## Calculated maximum shift of a host atom, outward shift of the neighbours and defect formation energy for point defects in crystals that contain zirconium

Here are 13 point defects in crystals that contain zirconium with their maximum shift of a host atom, outward shift of the neighbours and defect formation energy. The values come from SevenNet-0 calculations run in SevenNet.

| crystal | crystal structure | defect | max. shift of a host atom (Å) | mean outward shift of neighbours (Å) | defect formation energy (eV) |
|---|---|---|---|---|---|
| ZrO2 | Pca2_1 | Zr vacancy, cell of 23 atoms | 0.92 | 0.270 | 5.293 |
| ZrHf2TiO8 | I-42m | Zr-on-Hf antisite, cell of 24 atoms | 0.03 | 0.033 | 0.614 |
| Zr3NbO8 | Pmm2 | O vacancy (site 3 of 6), cell of 23 atoms | 0.38 | -0.083 | 5.151 |
| ZrHfCN | P3m1 | Hf-on-Zr antisite, cell of 36 atoms | 0.03 | -0.022 | -0.241 |
| Zr2Hf3N5 | R-3m | Zr vacancy, cell of 29 atoms | 0.10 | 0.078 | 2.665 |
| Sr2ZrRuO6 | I4/m | O vacancy (4-fold site), cell of 29 atoms | 0.31 | 0.097 | 4.008 |
| ZrSi2 | Cmcm | Si vacancy (next to 4 Si and 4 Zr), cell of 53 atoms | 0.10 | 0.040 | 1.601 |
| ZrN | I4/mmm | Zr vacancy, −3% biaxial strain in the (001) plane, cell of 31 atoms | 0.13 | 0.052 | 2.580 |
| Zr2SiGeO8 | I-4 | Zr vacancy (site 1 of 2), cell of 23 atoms | 0.28 | 0.137 | 15.988 |
| ZrTiNO | R3m | Ti vacancy, cell of 27 atoms | 0.21 | 0.171 | 0.653 |
| ZrHf3O8 | Amm2 | O vacancy (site 3 of 6), cell of 23 atoms | 0.10 | 0.001 | 6.739 |
| Zr6Al16Co7 | Fm-3m | Co vacancy (site 1 of 2), cell of 28 atoms | 0.01 | 0.009 | 1.438 |
| Zr2AuIrSn2 | R3m | Sn vacancy (10-fold site), cell of 23 atoms | 0.12 | -0.046 | 2.791 |

Going up in maximum shift of a host atom, the defect formation energy mostly goes up as well: a larger maximum shift of a host atom tends to come with a higher defect formation energy. One exception is the Ti vacancy in ZrTiNO compared with the Zr vacancy in Zr2Hf3N5: the maximum shift of a host atom of the Ti vacancy in ZrTiNO is larger (0.21 Å against 0.10 Å), but its defect formation energy is lower, at 0.653 eV against 2.665 eV. Taking the 7 crystals that contain oxygen as one group, their mean defect formation energy is 5.492 eV, while the other crystals average 1.806 eV. Of all the crystals listed, the Zr vacancy in Zr2SiGeO8 has the highest defect formation energy and the Hf-on-Zr antisite in ZrHfCN the lowest defect formation energy: 15.988 eV and -0.241 eV, respectively. The defects are neutral, and their energies refer to atoms exchanged with the pure elements.